Results for crystals with the zinc-blende structure: band gaps

Here we turn to 12 crystals with the zinc-blende structure. Their band gaps, as listed in the table, come from calculations with r2SCAN performed in GPAW. Before these calculations, all structures were relaxed with PBEsol. The column for mean atomic mass stands apart from the others, being derived from the formula rather than calculated.

```
crystal	mean atomic mass (u)	band gap (eV)
TiC	30	0.7
PtGe	134	0.0
GaN	42	2.3
SiGe	50	0.8
MgS	28	4.2
NiSb	90	0.0
InN	64	0.0
AlN	20	4.0
InBi	162	0.0
BN	12	5.0
CuI	95	1.8
CuCl	49	1.0
```

Along BN 5.0 eV, AlN 4.0 eV, GaN 2.3 eV, InN 0.0 eV, where only one element changes as one goes down its group, the band gap diminishes from each member to the next. Crystals with a larger band gap tend to have a lower mean atomic mass. The tendency is not without exceptions. Thus CuI has a larger band gap than TiC (1.8 eV against 0.7 eV), yet its mean atomic mass is higher: 95 u compared with 30 u.